**Calculated outward shift of the neighbours and defect formation energy for arsenic vacancies**

This table covers 15 arsenic vacancies. Their outward shift of the neighbours and defect formation energy come from PET-OMat-S calculations run in UPET.

```
crystal      crystal structure                                                                 defect  mean outward shift of neighbours (Å)  defect formation energy (eV)
AlBAs2                     R3m                    As vacancy (next to 1 Al and 3 B), cell of 27 atoms                                 0.193                           3.7
Al2AsP                     R3m                                           As vacancy, cell of 27 atoms                                -0.150                           3.4
Al4GaAs4P                  R3m                             As vacancy (site 2 of 4), cell of 39 atoms                                -0.154                           3.0
Ga2AsP                      C2                             As vacancy (site 3 of 3), cell of 35 atoms                                -0.177                           3.0
AlGa4InAs6                P3m1                             As vacancy (site 1 of 6), cell of 35 atoms                                -0.189                           3.0
Ga2SbAs                  P-4m2  As vacancy, +2.4% biaxial strain in the (001) plane, cell of 31 atoms                                -0.345                           2.9
Al2Ga3As3P2                R3m                            As vacancy (next to 4 Ga), cell of 29 atoms                                -0.180                           2.9
Al5GaAs3P2N                 Cm                             As vacancy (site 1 of 3), cell of 35 atoms                                -0.258                           2.5
B2AsN                       Pm                             As vacancy (site 1 of 3), cell of 23 atoms                                -0.213                           2.2
GaIn3As4                 P-43m                                           As vacancy, cell of 31 atoms                                -0.125                           2.1
BaSrIn4As4               P-3m1                             As vacancy (site 2 of 2), cell of 29 atoms                                -0.300                           2.1
Al2InAsP2                 P3m1                                           As vacancy, cell of 23 atoms                                -0.193                           1.6
WMoAsP3                     Cm                                           As vacancy, cell of 35 atoms                                -0.041                           1.3
K2GeAs2                   Ibam                                           As vacancy, cell of 29 atoms                                -0.218                           1.2
Ni2AsP                    C2/m                                           As vacancy, cell of 31 atoms                                 0.123                           0.8
```

The As vacancy in AlBAs2 has the largest outward shift of the neighbours, 0.193 Å, while the As vacancy in Ga2SbAs has the smallest, -0.345 Å. No clear link between the outward shift of the neighbours and the defect formation energy appears in these data. All defects are neutral, with energies given for atoms exchanged with the pure elements.